The following table gives calculated values of formation energy and volume per atom for 12 crystals of three elements. The calculations were carried out in UPET 0.3.1 at the PET-OMAD-S level. The mean atomic mass listed for each crystal follows from its formula alone and does not come from the calculations.

```
crystal   structure  formation energy (eV/atom)  volume per atom (Å³)  mean atomic mass (u)
Cd3Te2Se         Cm                     -0.4325                32.090                111.90
LiAgSb2      P4/nmm                     -0.1673                21.228                 89.58
BSbN2          P3m1                      0.2788                10.623                 40.15
Mg5CdTe6       P31m                     -0.7511                33.484                 83.29
Ga2InSb3       P3m1                     -0.0909                30.524                103.26
Ti3NbSi4       Pmmm                     -0.5669                14.545                 43.61
K2PtC2        P-3m1                     -0.0337                23.281                 59.46
Hf2CS      P6_3/mmc                     -1.4494                14.491                100.26
BaHCl        P4/nmm                     -1.6370                22.359                 57.93
LaAlSi        P-6m2                     -0.5774                22.256                 64.66
HfSi2N4         R3m                     -1.1111                10.019                 41.53
Pb6SeS5       P-3m1                     -0.5454                26.169                123.54
```

Of all the crystals listed, Mg5CdTe6 shows the largest volume per atom (33.484 Å³) and HfSi2N4 the smallest (10.019 Å³). Crystals with a higher mean atomic mass tend to have a larger volume per atom as well, although the trend is not strict. One pair that departs from this trend is Hf2CS and K2PtC2. Although the mean atomic mass of Hf2CS is higher (100.26 u compared with 59.46 u), its volume per atom of 14.491 Å³ is smaller than the 23.281 Å³ found for K2PtC2. For the 3 crystals that contain silicon, the mean volume per atom is 15.607 Å³, and for all other crystals in the table it is 23.805 Å³.